Calculations with HSE06, run in VASP 6.6.1, provide the band gaps of the 10 crystals of space group Pa-3 in the table below. A relaxation with PBEsol precedes these calculations and supplies the structures. We take the mean atomic mass from the chemical formula. No calculation is needed for it.

```
crystal  mean atomic mass (u)  band gap (eV)
MgF2                     20.8           9.33
TiO2                     26.6           2.84
FeS2                     40.0           1.86
NiP2                     40.2           0.00
ZrS2                     51.8           0.90
RhS2                     55.7           0.00
PdAs2                    85.4           0.00
PdSe2                    88.1           0.00
MgTe2                    93.2           1.75
RhTe2                   119.4           0.00
```

As a rule, the mean atomic mass is lower where the band gap is larger. Compare MgTe2 with NiP2: the band gap is 1.75 eV for MgTe2 and 0.00 eV for NiP2, while the mean atomic mass is 93.2 u and 40.2 u. So the crystal with the larger band gap here has the higher mean atomic mass.